Results for crystals that contain copper: basal-plane phonon-limited resistivity at 300 K and maximum zone-centre phonon frequency without LO shift

Using the unnamed code at the PBEsol level, we obtain the basal-plane phonon-limited resistivity at 300 K and maximum zone-centre phonon frequency without LO shift of 7 crystals that contain copper, listed in the table.

\begin{tabular}{lrrr}
\hline
crystal & structure & basal-plane phonon-limited resistivity at 300 K (μΩ cm) & max. phonon at Γ, no LO shift (cm⁻¹) \\
\hline
CuPt & R-3m & 2.72 & 244.23 \\
NiCu2Ag & I4/mmm & 2.86 & 249.11 \\
CuSn & NiAs type & 5.00 & 238.86 \\
CuRu3 & P-6m2 & 8.48 & 285.00 \\
TiAl5Cu & P4/mmm & 21.47 & 349.63 \\
TiAlCu2 & P4mm & 23.82 & 310.08 \\
Hf2AlCu & P4/mmm & 27.10 & 290.80 \\
\hline
\end{tabular}

Sorting by basal-plane phonon-limited resistivity at 300 K, we find that the maximum zone-centre phonon frequency without LO shift mostly rises along with it. A case that does not fit is the comparison of Hf2AlCu (basal-plane phonon-limited resistivity at 300 K 27.10 μΩ cm, maximum zone-centre phonon frequency without LO shift 290.80 cm⁻¹) with TiAl5Cu (basal-plane phonon-limited resistivity at 300 K 21.47 μΩ cm, maximum zone-centre phonon frequency without LO shift 349.63 cm⁻¹), where the higher basal-plane phonon-limited resistivity at 300 K is accompanied by a lower maximum zone-centre phonon frequency without LO shift. The maximum zone-centre phonon frequency without LO shift is highest for TiAl5Cu, at 349.63 cm⁻¹, and lowest for CuSn, at 238.86 cm⁻¹. The mean maximum zone-centre phonon frequency without LO shift is 316.84 cm⁻¹ among the 3 crystals that contain aluminium and 254.30 cm⁻¹ among the others.